Films that contain sodium: calculated ionisation energy and minimum direct gap

We calculated the ionisation energy and minimum direct gap of 12 films that contain sodium with HSEsol in VASP 6.6.1. The results are collected in the table below. The structures used here are not relaxed with the same method. They were relaxed earlier with PBEsol.

```
crystal	crystal structure	film	ionisation energy (eV)	minimum direct gap (eV)
NaCl(110)	rock salt	15.8 Å	7.3	5.664
NaAgH2F4(010)	C2/m	5.3 Å	7.2	4.794
KNaI2(11-20)	R-3m	4.7 Å	6.4	4.614
Na4H2ICl(11-20)	–	7 Å, I at the surface	6.0	4.397
Na2HCl(11-20)	–	7 Å, Cl at the surface	5.5	4.273
NaI(110)	rock salt	11.3 Å	6.3	4.145
Na4H2ClF(11-20)	–	7 Å, F at the surface	4.7	3.683
NaLiH4N2(010)	Fdd2	8.4 Å	5.0	3.581
Na2Ag5Br7(110)	–	14 Å, Na at the surface	5.4	2.688
NaLi9O5(311)	–	14 Å, Na at the surface	3.5	2.590
NaBeAs(11-20)	P6_3/mmc	5.7 Å	5.0	1.959
NaZnP(100)	P4/nmm	12.0 Å	4.2	1.468
```

The ionisation energy is highest for NaCl(110), at 7.3 eV, and lowest for NaLi9O5(311), at 3.5 eV. Crystals with a larger minimum direct gap mostly have a higher ionisation energy as well. This is a tendency, not a strict rule. Compare Na4H2ClF(11-20) and Na2Ag5Br7(110). Na4H2ClF(11-20) has the larger minimum direct gap, 3.683 eV against 2.688 eV. Its ionisation energy, however, is lower: 4.7 eV against 5.4 eV.